The density and mean nearest-neighbour distance given here for 11 crystals that contain gold are computed values. They come from vdW-DF calculations carried out with SIESTA. The mean atomic mass in the table comes from the formula alone. No calculation was needed for it.

<table>
<tr><th>crystal</th><th>density (g/cm³)</th><th>mean atomic mass (u)</th><th>mean nearest-neighbour distance (Å)</th></tr>
<tr><td>LaAuS2 (Pnnm)</td><td>6.104</td><td>100</td><td>2.543</td></tr>
<tr><td>LaAuSe2 (Pnnm)</td><td>6.735</td><td>123</td><td>2.687</td></tr>
<tr><td>Ag2Au2TeSe (Amm2)</td><td>8.155</td><td>136</td><td>2.694</td></tr>
<tr><td>CaHfAu8Sb4 (C2/m)</td><td>11.813</td><td>163</td><td>2.880</td></tr>
<tr><td>Na2Au2TeSe (Amm2)</td><td>6.573</td><td>108</td><td>2.885</td></tr>
<tr><td>AgAu (CsCl type)</td><td>13.387</td><td>152</td><td>2.907</td></tr>
<tr><td>AgAu (WC type)</td><td>13.495</td><td>152</td><td>2.968</td></tr>
<tr><td>AgAu (R-3m)</td><td>13.469</td><td>152</td><td>2.979</td></tr>
<tr><td>LaAgAu (P-6m2)</td><td>9.430</td><td>148</td><td>3.010</td></tr>
<tr><td>NaAuTe (P6_3/mmc)</td><td>6.809</td><td>116</td><td>3.023</td></tr>
<tr><td>LaAu (Cmcm)</td><td>9.542</td><td>168</td><td>3.214</td></tr>
</table>

The density of AgAu (WC type) is the highest in this set, at 13.495 g/cm³. At the other end, LaAuS2 has a density of 6.104 g/cm³. Sorting by mean atomic mass roughly sorts the crystals by density as well. Where the mean atomic mass is higher, the density is usually higher. LaAu and AgAu (WC type) run against this trend. LaAu has the higher mean atomic mass (168 u against 152 u). Yet its density is lower, at 9.542 g/cm³ against 13.495 g/cm³. The heavier atoms of LaAu do not make it the denser crystal. Each atom takes up more room, with 29.22 Å³ against 18.75 Å³ for AgAu (WC type). This difference in volume fully accounts for the lower density of LaAu. The tendency also fails for CaHfAu8Sb4 compared with AgAu (R-3m). The mean atomic mass is 163 u for CaHfAu8Sb4 and 152 u for AgAu (R-3m), so CaHfAu8Sb4 has the higher mean atomic mass. The density is 11.813 g/cm³ for CaHfAu8Sb4 and 13.469 g/cm³ for AgAu (R-3m), so that of CaHfAu8Sb4 is lower. CaHfAu8Sb4 is less dense than AgAu (R-3m), although its atoms are heavier. The reason is the space each atom occupies. The volume per atom is 22.91 Å³ for CaHfAu8Sb4 and 18.79 Å³ for AgAu (R-3m). Since density is mean atomic mass over volume per atom, the larger volume of CaHfAu8Sb4 outweighs its heavier atoms. Splitting the table helps here. The 5 crystals that contain silver average 11.587 g/cm³ in density, and the rest average 7.929 g/cm³. The calculations do not establish that each crystal can be made. Some of the crystals exist only on paper.